### Computed formation energy, volume per atom and density of crystals of space group P-62c

This table gives the formation energy, volume per atom and density of 10 crystals of space group P-62c. The values come from r2SCAN calculations run in the unnamed code. The column with the mean atomic mass comes from the formula alone.

```
crystal     formation energy (eV/atom)  volume per atom (Å³)  mean atomic mass (u)  density (g/cm³)
BaSrH3Se6N                     -0.5759                 23.38                    60            4.236
CaBe3O4                        -2.9615                  9.74                    16            2.795
BaGaBO3F2                      -3.0572                 12.41                    38            5.080
BaBe3O4                        -2.9453                 10.79                    29            4.391
SrBe3O4                        -2.9911                 10.16                    22            3.651
Mo3AsP2                        -0.5469                 15.00                    71            7.836
Mo3As2P                        -0.4030                 15.58                    78            8.328
Ta2NbC3                        -0.2015                 12.16                    82           11.175
BaInBO3F2                      -2.9326                 13.32                    44            5.436
HfTi2Te3                       -0.7226                 22.13                   110            8.217
```

The mean atomic mass mostly rises with the formation energy. Crystals with a higher formation energy usually show a higher mean atomic mass. CaBe3O4 and BaGaBO3F2 form an exception. The formation energy of CaBe3O4 is -2.9615 eV/atom, against -3.0572 eV/atom for BaGaBO3F2. The mean atomic mass of CaBe3O4 is 16 u, which is lower than the 38 u of BaGaBO3F2. Among these crystals, the formation energy is highest for Ta2NbC3 (-0.2015 eV/atom). It is lowest for BaGaBO3F2 (-3.0572 eV/atom). Consider the series CaBe3O4 -2.9615 eV/atom, SrBe3O4 -2.9911 eV/atom, BaBe3O4 -2.9453 eV/atom. One element moves down its group, but the formation energy shows no steady trend. A mean formation energy of -2.9775 eV/atom holds for the 5 crystals that contain oxygen. The remaining crystals give a mean of -0.4900 eV/atom.